Computed work function, surface energy and density of states near the Fermi level of films with (110) faces that contain tungsten

Computed values of the work function, surface energy and density of states near the Fermi level are given for 7 films with (110) faces that contain tungsten. We used PBEsol within VASP.

```
crystal        crystal structure    film  work function (eV)  surface energy (J/m²)  DOS within 0.2 eV of the Fermi level (states/eV per atom)
TaWMo(110)                  I4mm   4.5 Å                4.60                    3.2                                                        1.3
TiCu2AgW(110)               I4mm   3.8 Å                4.23                    1.9                                                        1.2
TaW3(110)                  Fm-3m   4.5 Å                4.62                    3.3                                                        0.9
HfFe2W(110)               P4/mmm   6.4 Å                4.40                    2.4                                                        0.8
WMoN(110)                   Imma   7.4 Å                4.39                    3.0                                                        0.6
WSiGe(110)                  I4mm  13.8 Å                4.43                    2.3                                                        0.6
W6C5(110)                   C2/m   8.7 Å                4.45                    2.4                                                        0.4
```

The surface energy reaches its maximum of 3.3 J/m² for TaW3(110). Its minimum, 1.9 J/m², belongs to TiCu2AgW(110). We observe a positive trend between the surface energy and the work function. Exceptions may occur. The trend does not hold for WMoN(110) and WSiGe(110). WMoN(110) has a surface energy of 3.0 J/m², which is higher than the 2.3 J/m² of WSiGe(110). Its work function of 4.39 eV is still smaller than the 4.43 eV of WSiGe(110).